For 13 crystals that contain tin, the band gaps were computed with HSE06 using VASP 6.6.1, and the results are given in the table. Structural relaxation preceded the calculations and was carried out with r2SCAN. Unlike the other columns, the mean atomic mass is derived from the formula rather than from the calculations.

```
crystal         structure  band gap (eV)  mean atomic mass (u)
Ta6InSn              Pm-3            0.0                   165
Au2HgSnTe2S2         Fmm2            0.2                   129
TiPtSn2Se8           C2/m            0.6                    93
Si2Ge4SnPb            I-4            0.5                    84
Zn2GeSnAs4           Aem2            0.2                    78
Cd2GeSnAsP3            Cm            0.4                    73
SnC           zinc blende            1.6                    65
Si5GeSn2            P-42m            0.8                    56
TiSn3S8              R-3m            1.4                    55
Ba2TiSnO6            P4mm            4.1                    54
MgCu2SnS4             I-4            1.5                    50
Rb2SnF6             Fm-3m            8.0                    45
SiGeSn2O8            Pmmm            3.0                    39
```

The largest band gap belongs to Rb2SnF6 (8.0 eV), the smallest to Ta6InSn (0.0 eV). A larger band gap tends to go with a lower mean atomic mass, although the relation is not strict. Against this tendency, the mean atomic mass of TiPtSn2Se8 is higher than that of Zn2GeSnAs4, 93 u as opposed to 78 u, even though TiPtSn2Se8 has the larger band gap of the two (0.6 eV as opposed to 0.2 eV). The comparison of SnC with TiSn3S8 also runs against the tendency. With a band gap of 1.6 eV, compared with 1.4 eV for TiSn3S8, SnC has the larger band gap of the two, but its mean atomic mass is higher: 65 u against 55 u. From calculations alone, it cannot be told whether all of these crystals can be made, and a number of them exist only on paper.